In this example we computed the surface energy, minimum direct gap and ionisation energy of 11 films with (010) faces. Every calculation used PBEsol and was run in GPAW.

```
crystal        crystal structure    film  surface energy (J/m²)  minimum direct gap (eV)  ionisation energy (eV)
ZrTiO4(010)               P2_1/m   7.7 Å                    0.5                     3.81                     7.4
SiC(010)                      Cm   5.9 Å                    1.0                     0.33                     4.9
GeSnO4(010)                 Cmmm  16.4 Å                    1.2                     0.92                     7.3
Al3InAs4(010)                 Cm   6.1 Å                    0.8                     0.37                     5.3
ScInN2(010)                 Pmmn   6.9 Å                    1.1                     1.81                     4.2
MgSnO2(010)               P2_1/m   3.6 Å                    0.8                     1.77                     4.8
Zn3SeS2(010)                Imm2   5.8 Å                    0.6                     2.06                     5.7
Pb3SeS2(010)                Immm   9.0 Å                    0.3                     0.75                     4.4
BiSbSe3(010)                  Cc  14.9 Å                    0.2                     0.77                     4.8
CaZnF4(010)                 Cmmm   3.5 Å                    0.7                     3.62                     6.5
Ge2PNO(010)                   Cc   9.3 Å                    0.9                     1.26                     5.7
```

Sorting the crystals by surface energy did not put the minimum direct gap in any clear order.